The table below lists the minimum optical phonon frequency and maximum zone-centre phonon frequency without LO shift of 11 crystals of space group R-3c that contain oxygen, calculated with MACE-MPA-0 in MACE 0.3.16. Keep in mind that the mean atomic mass comes from the formula alone, not from the calculations.

| crystal | mean atomic mass (u) | min. optical phonon at Γ (cm⁻¹) | max. phonon at Γ, no LO shift (cm⁻¹) |
|---|---|---|---|
| FeBO3 | 23 | 189.4 | 1101 |
| ScBO3 | 21 | 171.9 | 1178 |
| CoCO3 | 24 | 132.4 | 1125 |
| ZnSiO3 | 28 | 128.7 | 989 |
| LiZn3SbO6 | 38 | 59.3 | 751 |
| ScGaO3 | 33 | -74.6 | 627 |
| LiBiO3 | 53 | -132.2 | 635 |
| ScInO3 | 42 | -151.6 | 605 |
| YScO3 | 36 | -173.2 | 669 |
| ScAlO3 | 24 | -224.8 | 731 |
| ScMnO3 | 30 | -233.0 | 556 |

In most cases, the crystal with the higher minimum optical phonon frequency also has the higher maximum zone-centre phonon frequency without LO shift. Compare ScGaO3 and ScAlO3: ScGaO3 has a higher minimum optical phonon frequency, -74.6 cm⁻¹ against -224.8 cm⁻¹, and still its maximum zone-centre phonon frequency without LO shift of 627 cm⁻¹ is lower than the 731 cm⁻¹ of ScAlO3. ScBO3 has the highest maximum zone-centre phonon frequency without LO shift in the table, 1178 cm⁻¹, and ScMnO3 the lowest, 556 cm⁻¹. Newcomers sometimes read a negative entry in the phonon frequency table as an error. It is not. A negative value stands for an imaginary frequency, and that tells us the structure is not stable as given.